# Table of Poisson's ratio and formation energy for crystals of space group C2/m

This table gives Poisson's ratio and formation energy for 10 crystals of space group C2/m. None of these values are measured. They come from MACE-MPA-0 calculations carried out in MACE 0.3.16.

```
crystal      Poisson's ratio  formation energy (eV/atom)
HfNbAl4C6             0.3140                        0.07
CoNi3                 0.2910                        0.00
Ge3SnTe2Se2           0.2780                       −0.19
Ta2NbAl9              0.2086                       −0.37
KHgTe                 0.3253                       −0.62
Ta2S5                 0.3063                       −0.68
Sc2AlIn2N5            0.2544                       −0.85
AlIn2Cu3O6            0.3428                       −1.56
Al2GaAg3O6            0.3135                       −1.85
Ca3PbO4               0.2540                       −2.57
```

The formation energy and the Poisson's ratio do not appear to be related in any clear way for these crystals. Looking at the formation energy column, the largest value is 0.07 eV/atom for HfNbAl4C6 and the smallest is −2.57 eV/atom for Ca3PbO4. Of the crystals in the table, 3 contain oxygen. Their mean formation energy is −1.99 eV/atom, while the others average −0.38 eV/atom.